**Films with (110) faces: calculated ionisation energy, band gap and electron affinity**

This table gives the ionisation energy, band gap and electron affinity for 14 films with (110) faces. The values come from calculations with LDA, done in Quantum ESPRESSO. All structures had first been relaxed with PBEsol.

| crystal | crystal structure | film | ionisation energy (eV) | band gap (eV) | electron affinity (eV) |
|---|---|---|---|---|---|
| SiGeO4(110) | I4_1md | 4.3 Å | 8.97 | 3.12 | 5.8 |
| InP(110) | zinc blende | 8.3 Å | 5.39 | 1.16 | 4.2 |
| SiO2(110) | – | 12 Å, O at the surface | 8.27 | 3.89 | 4.4 |
| ScN(110) | rock salt | 6.3 Å | 3.78 | 0.84 | 2.9 |
| TiO2(110) | rutile | 9.7 Å | 7.75 | 1.39 | 6.4 |
| GeO2(110) | rutile | 12.5 Å | 8.21 | 1.36 | 6.9 |
| LiI(110) | rock salt | 6.3 Å | 5.66 | 3.09 | 2.6 |
| CsCl(110) | rock salt | 7.3 Å | 5.58 | 3.85 | 1.7 |
| CaV2O6(110) | C2/m | 13.7 Å | 7.66 | 2.53 | 5.1 |
| CuCl(110) | zinc blende | 5.6 Å | 5.63 | 1.46 | 4.2 |
| PbTe(110) | rock salt | 9.1 Å | 4.94 | 0.77 | 4.2 |
| In2AsP(110) | – | 9 Å, P at the surface | 5.28 | 0.79 | 4.5 |
| NaBr(110) | rock salt | 12.6 Å | 6.17 | 3.45 | 2.7 |
| Si(110) | diamond | 7.7 Å, H-capped | 4.88 | 1.11 | 3.8 |

The band gap of SiO2(110) is 3.89 eV, the largest in the table. The band gap of PbTe(110) is 0.77 eV, the smallest. Crystals with a higher ionisation energy mostly have a larger band gap as well. There are exceptions. GeO2(110) does not fit the pattern when set beside CsCl(110). Its ionisation energy is higher (8.21 eV against 5.58 eV). Its band gap is smaller (1.36 eV against 3.85 eV). The ionisation energy is almost equal for SiO2(110) (8.27 eV) and GeO2(110) (8.21 eV). The band gap, however, is 3.89 eV for SiO2(110) and 1.36 eV for GeO2(110).